Work function, mean nearest-neighbour distance and density of states near the Fermi level of films that contain yttrium

The table covers 6 films that contain yttrium. Their work function, mean nearest-neighbour distance and density of states near the Fermi level were not measured but calculated, using LDA as implemented in Quantum ESPRESSO.

| crystal | crystal structure | film | work function (eV) | mean nearest-neighbour distance (Å) | DOS within 0.2 eV of the Fermi level (states/eV per atom) |
|---|---|---|---|---|---|
| LaY2(0001) | – | 9 Å, Y at the surface | 3.44 | 3.44 | 2.29 |
| LaY(0001) | – | 12 Å, Y at the surface | 3.54 | 3.38 | 1.75 |
| YAg2(100) | I4/mmm | 9.1 Å | 3.79 | 2.89 | 0.58 |
| KYAl8(010) | C2/m | 6.4 Å | 4.04 | 2.74 | 0.38 |
| YVAs4(100) | Pmn2_1 | 5.3 Å | 4.33 | 2.51 | 0.60 |
| YTiO3(001) | Pnma | 5.2 Å | 3.25 | 1.96 | 0.51 |

Where the density of states near the Fermi level was higher, the mean nearest-neighbour distance was mostly larger too. An example that did not follow was YVAs4(100) against YAg2(100). The density of states near the Fermi level was 0.60 states/eV per atom for YVAs4(100) and 0.58 states/eV per atom for YAg2(100), yet the mean nearest-neighbour distance of YVAs4(100) (2.51 Å) was smaller than that of YAg2(100) (2.89 Å).